# Calculated work function and density of states near the Fermi level for films with (110) faces

We calculated the work function and density of states near the Fermi level of 15 films with (110) faces with LDA, using CP2K. The table collects the results. The geometries come from an earlier relaxation with r2SCAN, not from the method used for the values.

```
crystal         crystal structure    film  work function (eV)  DOS within 0.2 eV of the Fermi level (states/eV per atom)
Al4GaCo5(110)              P4/mmm   8.0 Å                 5.0                                                       0.76
InNi(110)               CsCl type   8.8 Å                 4.7                                                       0.60
VO2(110)                   rutile  12.8 Å                 5.8                                                       0.39
Mn2Al(110)                 I4/mmm   9.7 Å                 4.9                                                       0.90
Al3Cu2Ag(110)                P2/m   7.1 Å                 4.6                                                       0.27
ScAl2GaP4(110)             P4/mmm  12.9 Å                 4.9                                                       0.36
CoNiSiGe(110)                Pmm2   6.7 Å                 4.8                                                       0.68
ZrAg(110)                  P4/nmm   4.9 Å                 4.4                                                       1.13
Ti2AlCu(110)                 Pmmm   6.9 Å                 4.5                                                       1.17
NiSi(110)                  P4/mmm   9.2 Å                 4.9                                                       0.52
ZrTi2CN2(110)                I4mm   8.7 Å                 3.3                                                       0.27
KHg2(110)                    Imma   8.6 Å                 3.1                                                       0.39
Sc5As4Se(110)                I4/m   6.0 Å                 4.0                                                       0.40
CrAl(110)                  P4/nmm  12.6 Å                 4.6                                                       0.70
TiSiGe(110)                  F222   6.3 Å                 4.8                                                       0.48
```

Between the work function and the density of states near the Fermi level there is no clear pattern here.